For 19 crystals that contain selenium, the band gaps listed here come from calculations with r2SCAN0, carried out in VASP. The crystal structures used here had previously been brought to equilibrium with PBE. One column stands apart: the mean atomic mass is read off the formula, not obtained from the calculations.

| crystal | structure | band gap (eV) | mean atomic mass (u) |
|---|---|---|---|
| Pb8Te3Se4S | P3m1 | 2.259 | 149.3 |
| HgPbSe2 | P3m1 | 1.729 | 141.4 |
| Bi2Sb2Te3Se3 | Pm | 1.482 | 128.1 |
| ZnPb3Se4 | R-3m | 1.419 | 125.4 |
| HgCdSe2 | P3m1 | 1.381 | 117.7 |
| Cs2TeSe2 | Cmc2_1 | 2.370 | 110.3 |
| Cd8Te3Se4S | P3m1 | 1.700 | 101.9 |
| Cd3TeSeS | P3m1 | 1.719 | 96.0 |
| MgHgSe2 | P3m1 | 1.946 | 95.7 |
| Rb5AuSe3 | P-62m | 2.221 | 95.7 |
| Zn2Cd2TeSe3 | Fmm2 | 2.490 | 90.0 |
| Rb5AgSe3 | P-62m | 2.516 | 85.8 |
| SrSe | rock salt | 4.084 | 83.3 |
| Sc2GeSe4 | I-4m2 | 2.212 | 68.3 |
| Mg2Zn2TeSe3 | Fmm2 | 3.499 | 68.0 |
| NaCuSe | P4/nmm | 2.199 | 55.2 |
| Sc2GeSe2S2 | Imm2 | 2.304 | 54.9 |
| Zn6SeS5 | P3m1 | 3.627 | 52.6 |
| BeSe | zinc blende | 4.512 | 44.0 |

In most cases, the crystals with the higher mean atomic mass turn out to be the ones with the smaller band gap. Not every crystal follows suit. Although Pb8Te3Se4S exceeds Cd8Te3Se4S in mean atomic mass, with 149.3 u against 101.9 u, its band gap of 2.259 eV is larger than that of Cd8Te3Se4S, which is 1.700 eV. Another counterexample comes from Cs2TeSe2 and NaCuSe. Although Cs2TeSe2 has a higher mean atomic mass (110.3 u versus 55.2 u), its band gap is larger than that of NaCuSe, at 2.370 eV against 2.199 eV. Although Sc2GeSe4 and Mg2Zn2TeSe3 share almost the same mean atomic mass, namely 68.3 u and 68.0 u, they differ markedly in band gap, with 2.212 eV and 3.499 eV. The band gap spans a range from 1.381 eV for HgCdSe2 up to 4.512 eV for BeSe.